Crystals of space group R3m that contain nitrogen: minimum optical phonon frequency and lattice parameter a

The table lists the minimum optical phonon frequency and lattice parameter a of 11 crystals of space group R3m that contain nitrogen, which we calculate with MACE-MPA-0+D3(BJ) in MACE. The column for mean atomic mass follows directly from each formula and involves no calculation of the crystal.

\begin{tabular}{lrrr}
\hline
crystal & min. optical phonon at Γ (cm⁻¹) & mean atomic mass (u) & a (Å) \\
\hline
ZnSiN2 & 152.41 & 30 & 3.0597 \\
YSc3AlN5 & 118.39 & 32 & 3.1777 \\
Sc2Al2InN5 & 104.74 & 33 & 3.0855 \\
Y2Al2InN5 & 68.87 & 42 & 3.2115 \\
YSc2InN4 & 93.72 & 44 & 3.2931 \\
ScInN2 & 97.66 & 47 & 3.5075 \\
Y2AlInN4 & 83.60 & 47 & 3.3014 \\
Y2ScInN4 & 81.06 & 49 & 3.3673 \\
AlGaIn3N5 & 52.65 & 51 & 3.3668 \\
Y2GaInN4 & 49.43 & 52 & 3.3408 \\
Hf2BrN2Cl & 87.16 & 83 & 3.5930 \\
\hline
\end{tabular}

Crystals with a larger lattice parameter a mostly have a higher mean atomic mass as well. An exception is ScInN2, whose lattice parameter a of 3.5075 Å is larger than that of Y2GaInN4 (3.3408 Å), while its mean atomic mass, 47 u, is lower than that of Y2GaInN4, 52 u. At 3.5930 Å, the lattice parameter a of Hf2BrN2Cl exceeds that of every other crystal here, and at 3.0597 Å, the lattice parameter a of ZnSiN2 falls below all the rest.